# Films that contain titanium: calculated mean nearest-neighbour distance and density of states near the Fermi level

For 10 films that contain titanium we collect here the mean nearest-neighbour distance and density of states near the Fermi level, obtained from calculations with PBEsol in Quantum ESPRESSO 7.5.

| crystal | crystal structure | film | mean nearest-neighbour distance (Å) | DOS within 0.2 eV of the Fermi level (states/eV per atom) |
|---|---|---|---|---|
| LaTiO3(001) | Pnma | 11.0 Å | 2.043 | 0.408 |
| TiO(010) | C2/m | 4.1 Å | 2.018 | 0.506 |
| Zr2Ti2NbN5(100) | C2/m | 8.9 Å | 2.046 | 0.513 |
| ZrTiN2(11-20) | P-6m2 | 6.1 Å | 2.034 | 0.583 |
| TiAlRu2(110) | Heusler | 6.4 Å | 2.533 | 0.661 |
| TiVN2(110) | P4/mmm | 10.3 Å | 2.012 | 0.676 |
| TiWSi2(010) | – | 8 Å, W at the surface | 2.618 | 0.688 |
| Ti2CuAu(110) | P4mm | 9.0 Å | 2.590 | 0.849 |
| TiAl(110) | Pmmm | 7.1 Å | 2.747 | 1.108 |
| Ti3Sn(001) | Cmcm | 4.7 Å | 2.705 | 1.926 |

The density of states near the Fermi level is highest for Ti3Sn(001) (1.926 states/eV per atom) and lowest for LaTiO3(001) (0.408 states/eV per atom). The mean nearest-neighbour distance and the density of states near the Fermi level broadly go together: where the mean nearest-neighbour distance is larger, the density of states near the Fermi level is usually higher as well. A counterexample is provided by LaTiO3(001) and TiVN2(110). With a mean nearest-neighbour distance of 2.043 Å, LaTiO3(001) lies above TiVN2(110) at 2.012 Å, but its density of states near the Fermi level, at 0.408 states/eV per atom, is lower than the 0.676 states/eV per atom found for TiVN2(110).